The outward shift of the neighbours and maximum shift of a host atom given below for 7 point defects in crystals that contain aluminium come from calculations with GFN1-xTB in tblite 0.8.0.

| crystal | crystal structure | defect | mean outward shift of neighbours (Å) | max. shift of a host atom (Å) |
|---|---|---|---|---|
| AlGa6SbAs6 | Cm | Sb-on-Ga antisite (site 3 of 6), cell of 28 atoms | 0.20 | 0.44 |
| Ga3AlAs4 | Amm2 | As-on-Ga antisite (site 2 of 2), cell of 32 atoms | 0.14 | 0.38 |
| Al2GaAs2P | P3m1 | P-on-As antisite (next to 4 Al), cell of 24 atoms | -0.05 | 0.07 |
| Al4GaP5 | Imm2 | P-on-Al antisite (site 2 of 2), cell of 30 atoms | 0.05 | 0.31 |
| GaAlAs2 | P-4m2 | Al-on-Ga antisite, cell of 64 atoms | -0.07 | 0.07 |
| Al2GaAs3 | C2/m | As-on-Al antisite, cell of 30 atoms | 0.09 | 0.11 |
| Al3As2P | P3m1 | P-on-As antisite (site 1 of 2), cell of 54 atoms | -0.05 | 0.07 |

The maximum shift of a host atom and the outward shift of the neighbours broadly rise together: a larger maximum shift of a host atom usually comes with a larger outward shift of the neighbours. The P-on-Al antisite in Al4GaP5 and the As-on-Al antisite in Al2GaAs3 run against this tendency. Although the maximum shift of a host atom of the P-on-Al antisite in Al4GaP5 is larger, 0.31 Å as against 0.11 Å, its outward shift of the neighbours (0.05 Å) is smaller than that of the As-on-Al antisite in Al2GaAs3 (0.09 Å). The largest outward shift of the neighbours in the table belongs to the Sb-on-Ga antisite in AlGa6SbAs6, at 0.20 Å, while the Al-on-Ga antisite in GaAlAs2 has the smallest, at -0.07 Å. For the 3 crystals that contain phosphorus, the mean outward shift of the neighbours comes to -0.02 Å, and for the rest it comes to 0.09 Å.